Below are 14 crystals of space group I-4. We calculated their band gaps with HSEsol, using VASP 6.6.1. The crystal structures were relaxed beforehand with another method, PBE. The column with mean atomic mass is not a result of the calculations. It follows directly from the formula.

| crystal | mean atomic mass (u) | band gap (eV) |
|---|---|---|
| ZnAl2Se4 | 62.18 | 3.048 |
| Cr2AgBiO8 | 45.74 | 2.368 |
| ZnCu2SiSe4 | 67.06 | 1.674 |
| VBi2AsO8 | 55.98 | 3.639 |
| AlPO4 | 20.33 | 7.448 |
| AgMo2BiO8 | 53.06 | 3.416 |
| SrHfTiPbO6 | 61.72 | 3.813 |
| K2CdSiSe4 | 66.82 | 2.819 |
| In2CdSe4 | 93.99 | 1.685 |
| Ti5SiN8 | 27.11 | 2.106 |
| TiSnSe4 | 80.41 | 1.329 |
| SiCO4 | 17.35 | 8.786 |
| AlGaAg2S4 | 55.09 | 2.411 |
| SnSiO4 | 35.13 | 4.874 |

Compare the mean atomic mass and band gap columns. Mostly, where the mean atomic mass is higher, the band gap is smaller. Compare SrHfTiPbO6 (mean atomic mass 61.72 u, band gap 3.813 eV) with Ti5SiN8 (mean atomic mass 27.11 u, band gap 2.106 eV). SrHfTiPbO6 has the higher mean atomic mass, yet the larger band gap. 7 crystals in the table contain oxygen. Their mean band gap is 4.906 eV. For the others, the mean is 2.153 eV.